Table of density, degree of spin polarisation near the Fermi level and net spin moment per atom for crystals that contain iron

Below are calculated values of density, degree of spin polarisation near the Fermi level and net spin moment per atom for 15 crystals that contain iron. The calculations used SCAN in VASP.

| crystal | structure | density (g/cm³) | degree of spin polarisation (%) | net moment per atom (μB) |
|---|---|---|---|---|
| FeNi | P4/mmm | 8.677 | 54.6 | 1.742 |
| FeCo | Cmmm | 8.511 | 43.6 | 2.326 |
| Fe2CoNi4Pd | Pmmm | 9.385 | 34.9 | 1.402 |
| AlFeAsN | P3m1 | 4.442 | 67.5 | 1.120 |
| FeCo2Ni | C2/m | 8.785 | 59.4 | 1.831 |
| VFe2Si | Heusler | 7.331 | 88.5 | 0.226 |
| FeRh | CsCl type | 10.029 | 80.9 | 2.195 |
| Fe3CoB4 | Imm2 | 7.149 | 41.9 | 0.603 |
| Fe2CoNi4Pt | Pmmm | 10.993 | 28.9 | 1.409 |
| FeCo3 | P4/mmm | 8.883 | 56.7 | 2.006 |
| KFe2As2 | I4/mmm | 5.187 | 41.9 | 0.621 |
| FeCo3 | Cmmm | 8.814 | 51.1 | 2.015 |
| FePt | P4/mmm | 15.479 | 52.0 | 1.746 |
| MnFe2Si | Heusler | 7.676 | 99.9 | 0.750 |
| FeCoB | Fmmm | 7.956 | 58.2 | 1.202 |

A higher density usually goes with a larger net spin moment per atom here. This is a tendency, not a strict rule. Fe2CoNi4Pt has a higher density than FeCo, at 10.993 g/cm³ against 8.511 g/cm³. Yet its net spin moment per atom is smaller, at 1.409 μB against 2.326 μB. The highest density here is 15.479 g/cm³, for FePt. The lowest is 4.442 g/cm³, for AlFeAsN.